The table lists effective hole mass, band gap and volume per atom for 11 crystals of space group R3c, calculated with PBE in VASP. Mean atomic masses follow from the chemical formulas and are not results of the calculations.

```
crystal,mean atomic mass (u),hole mass (mₑ),band gap (eV),volume per atom (Å³)
AlFeO3,26,2.5,0.32,9.563
TiRuO3,39,0.8,0.42,10.407
Ag3BiSe3,110,0.4,0.63,25.678
Ag3BiS3,90,0.5,0.91,23.743
NaNbS3,42,0.9,0.92,22.005
Ag3AsS3,71,0.6,1.17,22.779
AlGaS3,39,0.6,1.43,18.086
CrGaO3,34,3.0,1.53,10.040
LaAlSe3,81,0.9,2.24,32.199
ZrCdO3,50,2.3,2.50,13.347
ZnSiO3,28,2.0,3.40,8.693
```

The effective hole mass ranges from 0.4 mₑ for Ag3BiSe3 to 3.0 mₑ for CrGaO3. The mean atomic mass and the effective hole mass largely run against each other: a higher mean atomic mass usually comes with a smaller effective hole mass. One exception is LaAlSe3 compared with AlGaS3: its mean atomic mass is higher (81 u against 39 u), but its effective hole mass is larger (0.9 mₑ against 0.6 mₑ). Likewise, ZrCdO3 combines a higher mean atomic mass than TiRuO3 (50 u versus 39 u) with a larger effective hole mass (2.3 mₑ versus 0.8 mₑ). The mean effective hole mass is 2.1 mₑ for the 5 crystals that contain oxygen and 0.7 mₑ for the remainder.